For 9 chlorine vacancies, the table gives outward shift of the neighbours, gap between filled and empty levels, maximum shift of a host atom and maximum atomic spin moment. The values come from r2SCAN calculations run in VASP 6.6.1.

```
crystal	crystal structure	defect	mean outward shift of neighbours (Å)	gap between filled and empty levels (eV)	max. shift of a host atom (Å)	max. spin moment of an atom (μB)
K5ICl4	R-3m	Cl vacancy (site 1 of 2), cell of 29 atoms	0.040	0.51	0.042	0.010
KCl	rock salt	Cl vacancy, cell of 31 atoms	0.017	0.69	0.017	0.011
NaCl	rock salt	Cl vacancy, cell of 31 atoms	-0.007	0.73	0.007	0.011
CsCl	rock salt	Cl vacancy, cell of 31 atoms	0.031	0.54	0.031	0.014
BaClF	P4/nmm	Cl vacancy, cell of 23 atoms	-0.008	0.92	0.021	0.017
Ca3AsCl3	Pm-3m	Cl vacancy, cell of 27 atoms	0.016	0.82	0.016	0.032
CaCl2	fluorite	Cl vacancy, cell of 23 atoms	-0.015	0.81	0.075	0.037
Rb2ZnNiCl6	P-3m1	Cl vacancy, cell of 29 atoms	0.175	0.02	0.281	1.539
Li6VCl8	Fm-3m	Cl vacancy (6-fold site), cell of 29 atoms	-0.005	0.55	0.032	2.643
```

- Of all entries, the Cl vacancy in BaClF has the largest gap between filled and empty levels (0.92 eV) and the Cl vacancy in Rb2ZnNiCl6 the smallest (0.02 eV).
- As a rule, the entries with a larger gap between filled and empty levels are those with a smaller outward shift of the neighbours.
- Compare the Cl vacancy in Ca3AsCl3 with the Cl vacancy in NaCl. The Cl vacancy in Ca3AsCl3 has the larger gap between filled and empty levels, 0.82 eV against 0.73 eV, and still its outward shift of the neighbours of 0.016 Å is larger than the -0.007 Å of the Cl vacancy in NaCl.